The table below lists the density and formation energy of 12 crystals that contain copper, as calculated with PBE in the unnamed plane-wave code. The mean atomic mass is not a result of the calculations but follows directly from the chemical formula.

| crystal | structure | mean atomic mass (u) | density (g/cm³) | formation energy (eV/atom) |
|---|---|---|---|---|
| Co3Ni2Cu2 | I4mm | 60 | 8.930 | 0.03 |
| CuAu2Sb2 | I4/mmm | 140 | 10.388 | 0.28 |
| Na12CuAgAu2O8 | Amm2 | 40 | 3.663 | −1.08 |
| Al4Ni5Cu7 | P-43m | 53 | 7.324 | −0.29 |
| CuPdSi2Ge2 | R3m | 62 | 6.068 | 0.00 |
| NiCuIr | Fmm2 | 105 | 13.397 | 0.19 |
| AlCu3 | Pmmn | 54 | 7.227 | −0.19 |
| InCu | P4/mmm | 89 | 8.307 | 0.15 |
| SrCu4As2 | R-3m | 70 | 6.750 | −0.35 |
| InCu | R-3m | 89 | 7.955 | 0.18 |
| Al5Ni4Cu | C2/m | 43 | 5.434 | −0.53 |
| In2CuAu | Cmmm | 123 | 9.432 | −0.05 |

- On the whole, a higher density is accompanied by a higher formation energy, though some exceptions occur.
- Exceptions do occur. For Al4Ni5Cu7, a density of 7.324 g/cm³ is found together with a formation energy of −0.29 eV/atom, and for CuPdSi2Ge2, a density of 6.068 g/cm³ together with a formation energy of 0.00 eV/atom. Thus Al4Ni5Cu7 has the higher density, but its formation energy is lower.
- The highest formation energy in the table is found for CuAu2Sb2, at 0.28 eV/atom, and the lowest formation energy for Na12CuAgAu2O8, at −1.08 eV/atom.